**Crystals of space group P-6m2: computed c-axis phonon-limited resistivity at 300 K, mean nearest-neighbour distance and electron mean free path at 300 K**

The table below lists c-axis phonon-limited resistivity at 300 K, mean nearest-neighbour distance and electron mean free path at 300 K for 8 crystals of space group P-6m2, all calculated with r2SCAN in the unnamed code.

```
crystal    c-axis phonon-limited resistivity at 300 K (μΩ cm)  mean nearest-neighbour distance (Å)  electron mean free path at 300 K (nm)
TaNbCN                                                     82                                 2.23                                   3.75
MgTi4InC2                                                  88                                 2.35                                  10.35
ZrTiN2                                                     12                                 2.19                                   7.93
W2P3                                                      132                                 2.33                                   7.27
Nb2P3                                                     173                                 2.37                                   1.96
AlWC2                                                      10                                 2.02                                  16.60
HfTaN2                                                     18                                 2.22                                   5.28
ZrNi6Si4                                                   31                                 2.30                                   4.61
```

Of all the crystals listed, Nb2P3 has the largest mean nearest-neighbour distance (2.37 Å) and AlWC2 the smallest (2.02 Å). Sorting by mean nearest-neighbour distance mostly sorts by c-axis phonon-limited resistivity at 300 K as well: crystals with a larger mean nearest-neighbour distance generally show a higher c-axis phonon-limited resistivity at 300 K. MgTi4InC2 and W2P3 are a case where it does not hold. MgTi4InC2 has 2.35 Å for mean nearest-neighbour distance and W2P3 has 2.33 Å, yet the c-axis phonon-limited resistivity at 300 K of MgTi4InC2 is lower, at 88 μΩ cm against 132 μΩ cm.